We calculate volume per atom, formation energy and bulk modulus for 12 crystals of space group P-4m2 with PET-OMat-S, running UPET, and list the results below.

\begin{tabular}{lrrr}
\hline
crystal & volume per atom (Å³) & formation energy (eV/atom) & bulk modulus (GPa) \\
\hline
La2CoCuSb4 & 24.750 & -0.66 & 64.86 \\
Y2MnFePb2 & 23.624 & -0.15 & 64.83 \\
Mg2ZnAs2 & 20.120 & -0.40 & 60.81 \\
Mg2Cu2SnSb & 20.113 & -0.22 & 66.51 \\
Ta6AlPt & 17.506 & -0.30 & 190.40 \\
Zr8N5 & 15.018 & -1.44 & 164.33 \\
Cu7Ag2Pt3 & 13.786 & -0.07 & 155.70 \\
TiNbAl3Co3 & 13.701 & -0.28 & 146.76 \\
Sc2Co3Ru3C2 & 12.403 & -0.29 & 209.86 \\
TiSi3C4 & 11.194 & -0.15 & 188.81 \\
Mg2Co3Ni3C2 & 10.867 & -0.12 & 182.44 \\
Li2Co3Ni3C2 & 10.333 & -0.03 & 169.72 \\
\hline
\end{tabular}

The volume per atom is largest for La2CoCuSb4 (24.750 Å³) and smallest for Li2Co3Ni3C2 (10.333 Å³). The bulk modulus and the volume per atom tend to move in opposite directions: a higher bulk modulus usually comes with a smaller volume per atom. Not every pair follows the pattern. For Ta6AlPt and TiNbAl3Co3, the bulk moduli are 190.40 GPa and 146.76 GPa, so Ta6AlPt has the higher bulk modulus, yet the volumes per atom are 17.506 Å³ and 13.701 Å³, and the volume per atom of Ta6AlPt is the larger one. We split the table: 4 crystals contain carbon and average 11.199 Å³ for the volume per atom, the remaining ones 18.577 Å³.